The rows hold 10 crystals that contain magnesium. Their minimum direct gaps are calculated values, obtained with PBE+D3 in GPAW. PBE was used for the relaxation that preceded these calculations. Mean atomic mass comes from the formula alone, not from the calculations.

```json
[
  {"crystal": "MgH2", "structure": "rutile", "mean atomic mass (u)": 8.77, "minimum direct gap (eV)": 4.6},
  {"crystal": "MgSiN2", "structure": "Pna2_1", "mean atomic mass (u)": 20.10, "minimum direct gap (eV)": 4.4},
  {"crystal": "Mg4SiSnO8", "structure": "P2/m", "mean atomic mass (u)": 26.57, "minimum direct gap (eV)": 3.4},
  {"crystal": "Mg2ZnO3", "structure": "Immm", "mean atomic mass (u)": 27.00, "minimum direct gap (eV)": 3.3},
  {"crystal": "MgZnF4", "structure": "P-42_1m", "mean atomic mass (u)": 27.61, "minimum direct gap (eV)": 5.0},
  {"crystal": "MgZn3O4", "structure": "Cm", "mean atomic mass (u)": 35.56, "minimum direct gap (eV)": 1.3},
  {"crystal": "Mg4TeSeS2", "structure": "P3m1", "mean atomic mass (u)": 45.99, "minimum direct gap (eV)": 1.4},
  {"crystal": "MgSn3O4", "structure": "Cm", "mean atomic mass (u)": 55.55, "minimum direct gap (eV)": 1.3},
  {"crystal": "Mg4Te2SeS", "structure": "Pm", "mean atomic mass (u)": 57.93, "minimum direct gap (eV)": 1.6},
  {"crystal": "CaMg2Sb2", "structure": "P-3m1", "mean atomic mass (u)": 66.44, "minimum direct gap (eV)": 1.4}
]
```

Crystals with a higher mean atomic mass tend to have a smaller minimum direct gap. Exceptions exist. Take Mg4Te2SeS: its mean atomic mass, 57.93 u, is higher than that of MgZn3O4, 35.56 u. Yet its minimum direct gap, 1.6 eV, is larger than that of MgZn3O4, 1.3 eV.